**Substitution energy and density of states near the Fermi level computed for a set of arsenic-doped crystals**

Using PBEsol in SIESTA, we computed the substitution energy and density of states near the Fermi level of 13 arsenic-doped crystals. The table summarizes these results.

\begin{tabular}{lrrrr}
\hline
crystal & crystal structure & defect & substitution energy (eV) & DOS within 0.4 eV of the Fermi level (states/eV per atom) \\
\hline
Sr2Ni2SiGe & Pmm2 & As-doped, cell of 24 atoms & -1.0 & 0.8 \\
MnNiP & P-62m & As-doped, cell of 27 atoms & 1.2 & 0.6 \\
Ta3NbS8 & – & As-doped, sheet, cell of 36 atoms & 2.4 & 0.6 \\
PdS & NiAs type & As-doped, +2\% biaxial strain in the (0001) plane, cell of 36 atoms & 0.1 & 0.6 \\
AuSn4 & C2/c & As-doped, cell of 30 atoms & 0.4 & 0.4 \\
ZrTiSi4 & Amm2 & As-doped, cell of 30 atoms & 0.4 & 0.3 \\
SnTe2 & Pa-3 & As-doped, cell of 24 atoms & 0.0 & 0.3 \\
NbGeSb & P4/nmm & As-doped, cell of 24 atoms & -0.2 & 0.3 \\
Pt2Si & I4/mmm & As-doped, cell of 24 atoms & 2.2 & 0.3 \\
Pd6Si2Ge & P-62m & As-doped, cell of 27 atoms & 0.8 & 0.2 \\
WMoSi4 & P2\_1/m & As-doped, cell of 24 atoms & 1.3 & 0.2 \\
Ge3Pb & P-4m2 & As-doped, cell of 32 atoms & -0.3 & 0.2 \\
Si3C & P-4m2 & As-doped, +1.2\% biaxial strain in the (001) plane, cell of 32 atoms & 1.2 & 0.1 \\
\hline
\end{tabular}

Among these crystals, the substitution energy is highest for As-doped Ta3NbS8 (2.4 eV). It is lowest for As-doped Sr2Ni2SiGe (−1.0 eV). No systematic dependence of the substitution energy on the density of states near the Fermi level appears in these data. The 4 crystals that contain germanium have a mean substitution energy of −0.2 eV. The remaining crystals average 1.0 eV. Each defect is neutral. Its energy is computed for atoms exchanged with the pure elements.